The table below lists the lattice parameter a and maximum atomic spin moment of 14 crystals with the half-Heusler structure, as calculated with PBE in VASP. Unlike the other columns, the mean atomic mass was not calculated but derived from the formula.

| crystal | mean atomic mass (u) | a (Å) | max. spin moment of an atom (μB) |
|---|---|---|---|
| TiVSi | 42.30 | 6.00 | 2.29 |
| MoSO | 48.00 | 5.53 | 1.77 |
| MnAgSi | 63.63 | 6.01 | 3.90 |
| PdMoSi | 76.82 | 5.92 | 1.52 |
| VPtSi | 91.37 | 5.82 | 1.04 |
| MnAuSi | 93.33 | 6.00 | 3.86 |
| CoCuPt | 105.85 | 5.65 | 1.95 |
| TbNiSb | 113.13 | 6.39 | 5.78 |
| ErNiSb | 115.90 | 6.36 | 2.64 |
| MnAuSn | 123.54 | 6.37 | 3.99 |
| ErAlAu | 130.40 | 6.62 | 2.55 |
| CePdBi | 151.84 | 6.87 | 0.91 |
| CePtBi | 181.39 | 6.87 | 0.84 |
| GdPtBi | 187.10 | 6.79 | 6.80 |

For the 3 crystals that contain bismuth, the mean lattice parameter a is 6.84 Å. For the remaining crystals it is 6.06 Å. A larger lattice parameter a tends to go with a higher mean atomic mass in this table. MnAgSi and CoCuPt run against this tendency. Although MnAgSi has the larger lattice parameter a (6.01 Å, compared with 5.65 Å for CoCuPt), its mean atomic mass of 63.63 u is lower than the 105.85 u of CoCuPt.